### Calculated volume per atom and density for crystals that contain magnesium

Computed values of the volume per atom and density are given for 17 crystals that contain magnesium. We used PBE within VASP. Unlike the other columns, the mean atomic mass comes from the formula.

| crystal | volume per atom (Å³) | mean atomic mass (u) | density (g/cm³) |
|---|---|---|---|
| Mg5ZnO6 (C2) | 9.67 | 23.6 | 4.0 |
| Mg3SnN2 (P6/mmm) | 14.30 | 36.6 | 4.3 |
| MgInN (P4/nmm) | 17.14 | 51.0 | 4.9 |
| PrMgH (P4/mmm) | 17.84 | 55.4 | 5.2 |
| MgCd2SO2 (P4mm) | 19.17 | 52.2 | 4.5 |
| Mg2Ge2N (P-6m2) | 19.63 | 41.6 | 3.5 |
| MgZn4O (C2/m) | 19.69 | 50.3 | 4.2 |
| Mg4CdS3 (Pm-3m) | 19.95 | 38.2 | 3.2 |
| MgS5 (P-62m) | 22.88 | 30.8 | 2.2 |
| Mg4Se (Ccce) | 23.85 | 35.2 | 2.5 |
| MgBeTe3 (P4/mmm) | 24.00 | 83.2 | 5.8 |
| Mg2Zr3 (P-3m1) | 26.30 | 64.5 | 4.1 |
| MgSn2N2 (R-3m) | 26.50 | 57.9 | 3.6 |
| MgZn2TeSe2 (I-4m2) | 26.65 | 73.4 | 4.6 |
| Mg5CdSe6 (P-4m2) | 27.39 | 59.0 | 3.6 |
| MgTl4 (P6/mmm) | 40.09 | 168.4 | 7.0 |
| Rb2Mg (I4/mcm) | 59.75 | 65.1 | 1.8 |

The volume per atom spans from 9.67 Å³ for Mg5ZnO6 to 59.75 Å³ for Rb2Mg. We observe a positive trend between the volume per atom and the mean atomic mass. Exceptions may occur. The trend does not hold for MgS5 and MgInN. MgS5 has a volume per atom of 22.88 Å³, which is larger than the 17.14 Å³ of MgInN. Its mean atomic mass of 30.8 u is still lower than the 51.0 u of MgInN. Averaged over the 3 crystals that contain oxygen, the volume per atom is 16.18 Å³. The other crystals give a mean of 26.16 Å³.